# Calculated minimum direct gap and electron affinity of films with (100) faces

The following table lists 9 films with (100) faces together with their minimum direct gap and electron affinity, values that were obtained from WC calculations carried out in Quantum ESPRESSO. The geometries were not relaxed anew here, but taken from an earlier relaxation with PBE.

\begin{tabular}{lrrrr}
\hline
crystal & crystal structure & film & minimum direct gap (eV) & electron affinity (eV) \\
\hline
Cd2HgTe3(100) & I-4m2 & 9.4 Å & 0.99 & 4.2 \\
Zr3Sn2O10(100) & – & 9 Å, Sn at the surface & 0.83 & 5.2 \\
Zr3Hf2O10(100) & – & 9 Å, Hf at the surface & 3.28 & 2.0 \\
ZrO2(100) & – & 9 Å, Zr at the surface & 3.08 & 2.2 \\
GeO2(100) & rutile & 8.9 Å & 1.87 & 6.5 \\
In2AsP(100) & Pmn2\_1 & 4.3 Å & 1.67 & 3.6 \\
TiSiO4(100) & Cmmm & 6.3 Å & 3.34 & 4.7 \\
Pb2SeS(100) & Pmmn & 8.6 Å & 1.30 & 3.5 \\
Zr3Ti2O10(100) & – & 9 Å, Ti at the surface & 1.70 & 4.3 \\
\hline
\end{tabular}

For the crystals considered here, knowing the minimum direct gap says little about the electron affinity, as no consistent relation between them can be seen. The 6 crystals that contain oxygen have a mean minimum direct gap of 2.35 eV, while the remaining ones have a mean of 1.32 eV. Zr3Hf2O10(100) and TiSiO4(100) share almost the same minimum direct gap (3.28 eV as against 3.34 eV), and yet the electron affinity of Zr3Hf2O10(100), 2.0 eV, stands clearly apart from the 4.7 eV of TiSiO4(100).